Computed electron affinity, surface energy, ionisation energy and minimum direct gap for films with (11-20) faces

Here we have 6 films with (11-20) faces, and for each one the table lists the electron affinity, surface energy, ionisation energy and minimum direct gap, all calculated with r2SCAN in VASP 6.6.1.

```
crystal,crystal structure,film,electron affinity (eV),surface energy (J/m²),ionisation energy (eV),minimum direct gap (eV)
Al2GaAs2P(11-20),P3m1,5.9 Å,4.925,0.91,5.62,0.783
InN(11-20),wurtzite,3.6 Å,4.294,1.30,5.57,1.471
Zn2TeSe(11-20),R3m,6.2 Å,3.558,0.35,5.67,2.243
Y2GaInN4(11-20),R-3m,5.0 Å,3.204,2.05,3.46,0.258
MgSiN2(11-20),R-3m,7.1 Å,2.507,2.62,4.27,1.761
ScGaN2(11-20),P3m1,10.1 Å,2.202,1.45,4.46,2.273
```

There's a trend here: go to a larger electron affinity and the surface energy tends to be lower. Take Al2GaAs2P(11-20) and Zn2TeSe(11-20), though. The electron affinity of Al2GaAs2P(11-20) is larger, 4.925 eV to 3.558 eV, but its surface energy, at 0.91 J/m², is higher than the 0.35 J/m² of Zn2TeSe(11-20). Nothing in the table has an electron affinity above that of Al2GaAs2P(11-20), 4.925 eV, or below that of ScGaN2(11-20), 2.202 eV.